**Lattice parameter a and transverse speed of sound of crystals of space group I-4 that contain oxygen**

For 8 crystals of space group I-4 that contain oxygen, the table reports the lattice parameter a and transverse speed of sound, computed at the PBE level in CP2K. The column of mean atomic mass is computed from composition, not from the calculations.

\begin{tabular}{lrrr}
\hline
crystal & a (Å) & transverse speed of sound (km/s) & mean atomic mass (u) \\
\hline
BPO4 & 4.409 & 4.7 & 17.6 \\
YNbGe2O8 & 4.921 & 3.4 & 37.9 \\
AlPO4 & 5.116 & 3.4 & 20.3 \\
SiGeO4 & 5.000 & 2.9 & 27.5 \\
Ca2WSeO8 & 5.223 & 2.7 & 39.2 \\
GaPO4 & 4.991 & 2.6 & 27.4 \\
AlAsO4 & 5.130 & 2.6 & 27.7 \\
WMoPb2O8 & 5.513 & 1.8 & 68.5 \\
\hline
\end{tabular}

As a tendency, the lattice parameter a is smaller for crystals whose transverse speed of sound is higher. The tendency does not hold for AlPO4 and GaPO4. Although the transverse speed of sound of AlPO4 is higher (3.4 km/s compared with 2.6 km/s), its lattice parameter a, 5.116 Å, is larger than that of GaPO4, 4.991 Å. Values of the transverse speed of sound lie between 1.8 km/s, for WMoPb2O8, and 4.7 km/s, for BPO4. The transverse speed of sound falls steadily down the group in the series BPO4 4.7 km/s, AlPO4 3.4 km/s, GaPO4 2.6 km/s. Averaged over the 3 crystals that contain phosphorus, the transverse speed of sound is 3.6 km/s, while the remaining crystals average 2.7 km/s.